### Calculated onset of strong absorption and median optical transition energy of crystals of space group Cm

Using VASP at the r2SCAN (shifted to the HSE06 gap) level, we obtain the onset of strong absorption and median optical transition energy of 8 crystals of space group Cm, listed in the table. Unlike the other columns, the mean atomic mass results from the formula alone.

```
crystal	mean atomic mass (u)	onset of absorption above 10 per μm (eV)	median optical transition energy (eV)
Al2AsN	36	3.416	5.85
BaSrBi2O6	74	1.797	4.90
CaNbVO6	31	4.174	8.10
BaSrAs2O6	47	3.111	9.03
BaSrSb2O6	56	2.684	7.22
ScInC3N6	25	3.695	7.50
Cu2HgGeTeS3	78	1.881	4.43
YScC3N6	23	4.288	7.84
```

The table shows a tendency for the onset of strong absorption to decrease as the mean atomic mass increases. A comparison of CaNbVO6 and ScInC3N6 runs against this tendency. CaNbVO6 has the higher mean atomic mass of the two (31 u against 25 u), while its onset of strong absorption (4.174 eV) is higher than that of ScInC3N6 (3.695 eV). Grouping the 3 crystals that contain nitrogen gives a mean onset of strong absorption of 3.800 eV. Outside this group the mean is 2.729 eV. Calculations of this kind leave open whether each crystal can actually be made, and some of the crystals exist only on paper.